### The defect formation energy and gap between filled and empty levels of point defects in crystals that contain molybdenum

We computed the defect formation energy and gap between filled and empty levels of 10 point defects in crystals that contain molybdenum at the PBE+D3(BJ) level in GPAW, and the table gathers the values.

| crystal | crystal structure | defect | defect formation energy (eV) | gap between filled and empty levels (eV) |
|---|---|---|---|---|
| WMoS4 | R3m | W vacancy, cell of 23 atoms | 6.41 | 0.0 |
| WMoTe4 | P-6m2 | Te interstitial, cell of 25 atoms | 4.61 | 0.0 |
| Mo2TeSe3 | P3m1 | H interstitial, cell of 25 atoms | 1.01 | 0.0 |
| WMoTe2S2 | P3m1 | Mo-on-W antisite, cell of 24 atoms | −0.43 | 0.1 |
| Mo4TeSe7 | P3m1 | Se vacancy (site 3 of 7), cell of 35 atoms | 3.21 | 0.1 |
| Mo2SeS3 | P-3m1 | Se vacancy, cell of 35 atoms | 2.66 | 0.2 |
| Mo2Se3S | P3m1 | Se vacancy (site 2 of 3), cell of 23 atoms | 3.03 | 0.2 |
| Mo4TeSe4S3 | Pm | Mo vacancy (next to 3 S, 2 Se and 1 Te), cell of 23 atoms | 4.73 | 0.3 |
| WMoSeS3 | P3m1 | O interstitial, cell of 25 atoms | 1.63 | 0.6 |
| W2MoS6 | Cm | O interstitial, cell of 28 atoms | 1.95 | 0.8 |

Comparing the defect formation energy with the gap between filled and empty levels, no clear trend emerges across these crystals. All defects are neutral, and their energies refer to atoms exchanged with the pure elements.